## The band gaps of crystals that contain niobium compared

Consider the 6 crystals that contain niobium in the table below, whose band gaps have been obtained from LDA calculations run in SIESTA. Before these calculations, the structures were relaxed with HSE06, a different method. Only the mean atomic mass does not stem from the calculations, since the formula already determines it.

```
crystal            structure  band gap (eV)  mean atomic mass (u)
NaNbO3      cubic perovskite          1.516                    33
Sr2NbAlO6             P4/mmm          0.515                    39
NbAg3Te3Se              Ima2          1.052                   110
NbAg3Te3Se               R3m          0.989                   110
KNbO3       cubic perovskite          1.405                    36
KNaNb2O6              P4/mmm          1.454                    34
```

The band gap and the mean atomic mass tend to move in opposite directions: where the band gap is larger, the mean atomic mass is usually lower. A case that runs against it is NbAg3Te3Se (Ima2), whose band gap of 1.052 eV exceeds the 0.515 eV of Sr2NbAlO6, while its mean atomic mass of 110 u is higher than the value for Sr2NbAlO6, 39 u. The band gap ranges from 0.515 eV for Sr2NbAlO6 up to 1.516 eV for NaNbO3.